### Band gap and mean nearest-neighbour distance of sheets that contain vanadium

Values of band gap and mean nearest-neighbour distance are given for 7 sheets that contain vanadium. All were obtained from rev-vdW-DF2 calculations performed with CP2K 2026.2.

| crystal | form | band gap (eV) | mean nearest-neighbour distance (Å) |
|---|---|---|---|
| V2ReMoS8 | single layer | 0.000 | 2.364 |
| VMo3Te7Se | single layer | 0.000 | 2.723 |
| VRe2Se2S4 | single layer | 0.000 | 2.392 |
| V3ReS8 | single layer | 0.223 | 2.353 |
| VSbC2 | single layer | 0.589 | 2.016 |
| VReMo2S8 | single layer | 1.401 | 2.378 |
| V2O5 | 2 layers | 1.512 | 1.708 |

VRe2Se2S4 and VReMo2S8 have nearly the same mean nearest-neighbour distance (2.392 Å and 2.378 Å) but clearly different values of band gap (0.000 eV and 1.401 eV). The band gap tends to fall as the mean nearest-neighbour distance rises across the table. Contrary to this tendency, the band gap of VReMo2S8 (1.401 eV) is larger than that of V3ReS8 (0.223 eV), even though the mean nearest-neighbour distance of VReMo2S8 (2.378 Å) is larger than that of V3ReS8 (2.353 Å).